Calculated Poisson's ratio, minimum optical phonon frequency, Young's modulus and elastic constant C13 for crystals that contain strontium

This table collects calculated Poisson's ratio, minimum optical phonon frequency, Young's modulus and elastic constant C13 for 9 crystals that contain strontium, obtained with PET-MAD-S 1.6 in UPET 0.3.1.

```
crystal            Poisson's ratio  min. optical phonon at Γ (cm⁻¹)  Young's modulus (GPa)  C13 (GPa)
SrCaPt10 (P6/mmm)             0.30                             53.1                 195.89        123
SrZrAs2 (R-3m)                0.21                            106.9                 121.18         43
SrPdP (P6_3/mmc)              0.31                             70.8                  87.91         41
SrAgN (P4_2/mmc)              0.28                             37.1                  97.71         31
BaSrBrN (R3m)                 0.26                             69.0                  61.62         26
Sr2PBr (R-3m)                 0.25                             69.7                  50.03         20
NaSrSb (P-62m)                0.20                             79.3                  54.26         16
Sr2BiH (P4/mmm)               0.18                             49.6                  59.12         12
SrLa (WC type)                0.25                             44.5                  23.44          4
```

Crystals with a higher elastic constant C13 mostly have a higher Young's modulus as well. Sr2PBr and Sr2BiH break the pattern. The elastic constant C13 is 20 GPa for Sr2PBr and 12 GPa for Sr2BiH, yet the Young's modulus of Sr2PBr, 50.03 GPa, is lower than the 59.12 GPa of Sr2BiH. SrCaPt10 has the highest Young's modulus in the table, 195.89 GPa, and SrLa has the lowest, 23.44 GPa.